### Calculated net spin moments per atom of crystals that contain iron

The net spin moments per atom listed here for 17 crystals that contain iron are calculated values (r2SCAN, VASP). Geometries come from an earlier relaxation with PBEsol. The mean atomic mass is not a calculated result but follows from the formula.

| crystal | structure | net moment per atom (μB) | mean atomic mass (u) |
|---|---|---|---|
| Ti2FeSeS2 | C2 | 0.000 | 49 |
| MnFePd2 | Pmmm | 0.000 | 81 |
| FeSb | Cmcm | 0.000 | 89 |
| BaFe4Sb12 | Im-3 | 0.117 | 107 |
| YAl8Fe4 | I4/mmm | 0.513 | 41 |
| Fe6NiPtB8 | C2 | 0.513 | 42 |
| LiFePO4 | I-4 | 0.571 | 23 |
| MnFe2Pd4Pt5 | Pmm2 | 1.165 | 131 |
| AlFe4GeO8 | F-43m | 1.214 | 32 |
| FeCu | P4/mmm | 1.367 | 60 |
| Fe3Co4Ni5 | Pmm2 | 1.559 | 58 |
| FePd | R-3m | 1.639 | 81 |
| Fe3CoNiPt | P4mm | 1.969 | 80 |
| FeCo2 | P-6m2 | 2.002 | 58 |
| Fe2CoIr | Cmmm | 2.136 | 91 |
| MnFeCo2 | P4mm | 2.272 | 57 |
| Mn2Fe3Co3 | Pmma | 2.341 | 57 |

No consistent trend links mean atomic mass and net spin moment per atom in these data.